Using SevenNet 0.13.0 at the SevenNet-l3i5 level, I obtained the mean nearest-neighbour distance and surface energy for 17 films that contain scandium, as tabulated below.

```
crystal           crystal structure    film  mean nearest-neighbour distance (Å)  surface energy (J/m²)
ScCd3(0001)                P6_3/mmc   9.6 Å                                 3.02                  0.650
MgSc2Al(110)                Heusler   7.3 Å                                 2.95                  0.947
ScZn(110)                 CsCl type  11.7 Å                                 2.84                  0.849
ScRu(110)                 CsCl type  13.6 Å                                 2.71                  1.525
Sc2Se3(010)                    Pnma   3.8 Å                                 2.60                  0.260
Sc2Ni2Sn(100)                P4/mbm   3.6 Å                                 2.47                  1.241
YScN2(110)                   P4/mmm   9.5 Å                                 2.26                  0.833
ScN(001)                  rock salt   9.0 Å                                 2.21                  1.115
YSc2N3(110)                  I4/mmm   4.6 Å                                 2.18                  0.822
Sc3AlInN5(110)                 I4mm   6.7 Å                                 2.12                  0.816
ScInCdO4(11-20)                 R3m   8.7 Å                                 2.10                  0.897
Sc2O3(0001)                    R-3c   7.1 Å                                 2.04                  1.191
La2ScAlO6(11-20)                R-3  11.2 Å                                 2.02                  0.991
Y2ScNbO7(010)                    Cm   9.6 Å                                 1.97                  1.169
ScAlO3(11-20)                   R3c  10.2 Å                                 1.91                  1.437
ScAl2InO6(001)               P2_1/c  10.3 Å                                 1.86                  0.984
ScPO4(110)                 I4_1/amd   4.7 Å                                 1.65                  0.758
```

Of all entries, ScCd3(0001) has the largest mean nearest-neighbour distance (3.02 Å) and ScPO4(110) the smallest (1.65 Å). I find no clear relation between the surface energy and the mean nearest-neighbour distance in this set. Although the surface energy of ScZn(110) (0.849 J/m²) is close to that of YScN2(110) (0.833 J/m²), their mean nearest-neighbour distances differ markedly, at 2.84 Å and 2.26 Å.